We ran PET-OMat-S calculations in UPET on 11 point defects in crystals that contain nitrogen and collected their change in volume per atom and distance to the site's neighbours in the table below.

| crystal | crystal structure | defect | change in volume (%) | mean distance to neighbours (Å) |
|---|---|---|---|---|
| Mg2SiSnN4 | I-4 | 10% In, +3% biaxial strain in the (001) plane | 1.4 | 2.228 |
| YScInN3 | Imm2 | Ge-doped, cell of 30 atoms | −0.4 | 2.314 |
| Si3N4 | I-43d | 8.33% Sb | 4.2 | 2.034 |
| ZrTiN2 | P4/mmm | 12.5% Hf | −0.3 | 2.199 |
| InB2N3 | Cmc2_1 | Ge-doped, cell of 48 atoms | 2.9 | 1.861 |
| ZrN | NiAs type | 12.5% Hf | −0.4 | 2.277 |
| AlIn5N6 | P-4m2 | 16.7% C | 2.2 | 2.148 |
| ZnGeN2 | P3m1 | Sb-doped, cell of 36 atoms | 2.6 | 2.120 |
| YN | rock salt | 25% Zr | −5.6 | 2.406 |
| Al3Ga2N5 | R-3m | 16.7% Mg | 0.3 | 2.164 |
| Zr2TaC2N | I4/mmm | W-doped, cell of 30 atoms | −1.4 | 2.245 |

On the whole, the distance to the site's neighbours goes down as the change in volume per atom goes up. Expect some exceptions. An exception to watch for is Ge-doped YScInN3. Its change in volume per atom of −0.4 % is above the −1.4 % of W-doped Zr2TaC2N, and still its distance to the site's neighbours (2.314 Å) is larger than that of W-doped Zr2TaC2N (2.245 Å). The largest distance to the site's neighbours belongs to YN with 25% Zr, with 2.406 Å, and the smallest distance to the site's neighbours to Ge-doped InB2N3, with 1.861 Å.